## Substitution energy, change in volume per atom and distance to the site's neighbours of sodium-doped crystals

The numbers below are calculated, not measured. They give substitution energy, change in volume per atom and distance to the site's neighbours for 9 sodium-doped crystals, from r2SCAN runs in the unnamed plane-wave code.

```
crystal      crystal structure                      defect  substitution energy (eV)  change in volume (%)  mean distance to neighbours (Å)
Li7TaO6                     R3  Na-doped, cell of 28 atoms                      1.38                   3.5                           2.1886
BiFeO3                     R3c  Na-doped, cell of 40 atoms                      1.74                   0.6                           2.2310
HfMoC2                   P-3m1  Na-doped, cell of 36 atoms                      3.63                  -0.5                           2.4195
ZrHfC                   Pmn2_1  Na-doped, cell of 24 atoms                      3.69                   0.8                           2.4377
Ge                     diamond  Na-doped, cell of 32 atoms                      2.91                   2.4                           2.6858
KNbO3                     Amm2  Na-doped, cell of 30 atoms                      0.32                  -0.7                           2.8380
Au                         fcc  Na-doped, cell of 27 atoms                     -0.88                   0.0                           2.9042
Hf2Ti5NbSi8               Pmm2  Na-doped, cell of 32 atoms                      2.20                   0.6                           2.9634
CaMgZn4As4                P2/m  Na-doped, cell of 40 atoms                      1.85                  -0.4                           2.9755
```

The highest substitution energy in the table belongs to Na-doped ZrHfC (3.69 eV). The lowest belongs to Na-doped Au (-0.88 eV). I looked for a relation between substitution energy and change in volume per atom. In this table there isn't a clear one. Of these crystals, 3 contain hafnium. Their mean substitution energy is 3.17 eV, against 1.22 eV for the rest.